Band gaps of crystals that contain titanium

Calculated band gaps of 13 crystals that contain titanium are given below. Method: HSE06. Program: VASP. The crystal structures were relaxed beforehand with LDA. Mean atomic mass: from the formula, not from the calculations.

```
crystal,structure,band gap (eV),mean atomic mass (u)
ZrTiSn2S2O4,I4mm,1.16,50.5
TiBr2O,P4/mmm,1.49,55.9
Ti2Pt2SiGe,P-4m2,1.70,97.8
Ba2SrCaTi4O12,I4/mmm,3.29,39.3
Ba2SrTi3O9,P4mm,3.32,43.3
Ba2ZrTiO6,P4/mmm,3.36,51.0
Ba2HfTiO6,P4/mmm,3.38,59.7
KLaTi2O6,P4/mmm,3.41,37.0
SrCaTi2O6,I-42m,3.80,31.9
Sr2HfTiO6,I4/m,4.42,49.8
TiO2,P3_221,5.11,26.6
SrSc2TiO6,R3,5.19,32.1
Ba2TiSi2O8,P4bm,5.98,39.0
```

- The largest band gap belongs to Ba2TiSi2O8, at 5.98 eV. The smallest belongs to ZrTiSn2S2O4, at 1.16 eV.
- Crystals with a higher mean atomic mass mostly have a smaller band gap.
- Compare Ba2HfTiO6 and ZrTiSn2S2O4: mean atomic mass 59.7 u against 50.5 u, band gap 3.38 eV against 1.16 eV. Here the higher mean atomic mass comes with a band gap that is larger.
- Although ZrTiSn2S2O4 and Sr2HfTiO6 are nearly equal in mean atomic mass, at 50.5 u and 49.8 u, their band gap differs clearly, at 1.16 eV and 4.42 eV.